Results for crystals that contain tungsten: formation energy and volume per atom

Entries: 15 crystals that contain tungsten. Columns: formation energy and volume per atom, as calculated with PBEsol in Quantum ESPRESSO.

| crystal | structure | formation energy (eV/atom) | volume per atom (Å³) |
|---|---|---|---|
| TiWO5 | Pmn2_1 | -2.52 | 13.09 |
| NbV2WO8 | Imm2 | -2.40 | 10.65 |
| WSnO5 | I4mm | -1.74 | 18.68 |
| WTeO6 | P2_1 | -1.45 | 13.18 |
| HfWN2 | C2/m | -1.01 | 10.75 |
| FeNiW4B4 | C2/m | -0.49 | 10.14 |
| TaWSi4 | Cmme | -0.48 | 13.84 |
| TiWSi2 | Pmn2_1 | -0.46 | 14.24 |
| CsRbW4S12 | F-43m | -0.45 | 26.91 |
| W2MoSi5Ge | I4mm | -0.43 | 13.57 |
| Ta2W2CN3 | Cm | -0.38 | 12.39 |
| TiW7 | Pm-3 | 0.09 | 15.88 |
| NbWSi2C4 | P3m1 | 0.12 | 11.73 |
| RuW7 | P-4m2 | 0.15 | 15.67 |
| VWMoC | P3m1 | 0.18 | 12.78 |

The formation energy and the volume per atom show no clear relation in this table. Of all entries, CsRbW4S12 has the largest volume per atom at 26.91 Å³, while FeNiW4B4 has the smallest at 10.14 Å³.